The table lists 9 point defects in crystals that contain iodine. For each crystal it gives the distance to the site's neighbours and substitution energy. All values were calculated with PET-OMat-S in UPET.

| crystal | crystal structure | defect | mean distance to neighbours (Å) | substitution energy (eV) |
|---|---|---|---|---|
| ZnI2 | – | Br-doped, sheet, cell of 36 atoms | 2.48 | -0.450 |
| Cs2SnI4Br2 | I4/mmm | Cl-doped, cell of 36 atoms | 2.50 | -0.420 |
| Cs2PtI6 | Fm-3m | Ga-doped, cell of 36 atoms | 2.85 | -0.297 |
| ScSnSe2I | I-4m2 | In-doped, cell of 25 atoms | 3.13 | -0.054 |
| NaI | I4/mmm | Sr-doped, −1.2% biaxial strain in the (001) plane, cell of 32 atoms | 3.25 | -0.044 |
| YCI | – | Lu-doped, sheet, cell of 24 atoms | 2.56 | 0.256 |
| CdI2 | – | Tl-doped, sheet, cell of 36 atoms | 3.39 | 0.648 |
| K3I2Cl | P-3m1 | Te-doped, cell of 24 atoms | 3.51 | 2.261 |
| Cs2IBr | I4/mmm | S-doped, −0.8% biaxial strain in the (001) plane, cell of 32 atoms | 3.76 | 2.740 |

Crystals with a larger distance to the site's neighbours mostly have a higher substitution energy as well. This is a tendency, not a strict rule. Compare In-doped ScSnSe2I with Lu-doped YCI. The distance to the site's neighbours is larger for In-doped ScSnSe2I, at 3.13 Å against 2.56 Å. The substitution energy of In-doped ScSnSe2I, -0.054 eV, is nevertheless lower than that of Lu-doped YCI, 0.256 eV. The substitution energy ranges from -0.450 eV to 2.740 eV. The low end is Br-doped ZnI2. The high end is S-doped Cs2IBr. We treat neutral defects only. Atoms are exchanged with the pure elements in the energies given.